None of the numbers in this table were measured. They are the volume per atom and formation energy of 17 crystals that contain molybdenum, computed with AM05 in VASP.

| crystal | volume per atom (Å³) | formation energy (eV/atom) |
|---|---|---|
| TaMo2 (CdI2 type) | 15.91 | −0.1105 |
| WMoSi2Ge2 (Cm) | 14.01 | −0.3430 |
| NbWMo2Si4Ge4 (P1) | 14.29 | −0.3999 |
| HfMoCN (R3m) | 10.80 | −0.8290 |
| NbWMo2Si8 (I-4m2) | 13.48 | −0.6055 |
| Ti2MoSiC2 (P-6m2) | 11.60 | −0.7062 |
| MoPb2 (P6_222) | 21.38 | 0.6730 |
| NbMoSiC (P3m1) | 12.93 | −0.2459 |
| TiTaMo (P3m1) | 16.24 | −0.0871 |
| Ta3NbWMo3 (Cmm2) | 16.31 | −0.0794 |
| WMo (P4/nmm) | 15.46 | −0.0065 |
| Mo2Si3Ge (Amm2) | 13.58 | −0.5414 |
| TaMo3C4 (Pm-3m) | 10.30 | −0.0922 |
| NbMoSi (P-62m) | 15.04 | −0.6300 |
| W2Mo4Si3 (C2) | 17.23 | 0.3796 |
| W2MoSi6 (C222) | 13.17 | −0.5072 |
| MoSn2 (P6_222) | 19.04 | 0.0874 |

Crystals with a larger volume per atom tend to have a higher formation energy as well. One exception is NbMoSi. Its volume per atom of 15.04 Å³ is larger than the 10.30 Å³ of TaMo3C4, but its formation energy, at −0.6300 eV/atom, is lower than that of TaMo3C4, at −0.0922 eV/atom. The formation energy ranges from −0.8290 eV/atom for HfMoCN up to 0.6730 eV/atom for MoPb2.